### Computed elastic constant C44, elastic constant C11 and minimum optical phonon frequency across a set of crystals of space group P3m1

The table below lists the elastic constant C44, elastic constant C11 and minimum optical phonon frequency of 14 crystals of space group P3m1, all calculated with PET-OMat-S in UPET.

| crystal | C44 (GPa) | C11 (GPa) | min. optical phonon at Γ (cm⁻¹) |
|---|---|---|---|
| ZrTiNbN3 | 170.00 | 410.90 | 130.31 |
| Zn4TeS3 | 24.98 | 95.24 | 41.38 |
| AgAuPdSn | 24.66 | 63.07 | 78.02 |
| TiCoNiSi6 | 87.31 | 211.59 | 112.96 |
| Mg6TeSe4S | 12.64 | 67.70 | 26.24 |
| Li3Au5 | 12.66 | 82.99 | 16.69 |
| NbMo2CN2 | 167.79 | 570.26 | 142.54 |
| Zr3HfAl2C2 | 83.61 | 242.80 | 58.96 |
| ZnCd3Te4 | 12.70 | 55.33 | 25.16 |
| NiSnN2 | 16.70 | 233.20 | 73.80 |
| AlCuIr | 51.77 | 267.76 | 84.34 |
| AlBAsN | 65.42 | 303.34 | 137.93 |
| NaMgGa2Ge2 | 28.14 | 66.15 | 84.10 |
| VGaSnC | 32.59 | 127.40 | 69.03 |

Moving to entries with a higher elastic constant C44, one usually finds that the minimum optical phonon frequency is higher as well. Compared with NaMgGa2Ge2, Zr3HfAl2C2 has a higher elastic constant C44 (83.61 GPa vs. 28.14 GPa) and still a lower minimum optical phonon frequency (58.96 cm⁻¹ vs. 84.10 cm⁻¹), contrary to the trend.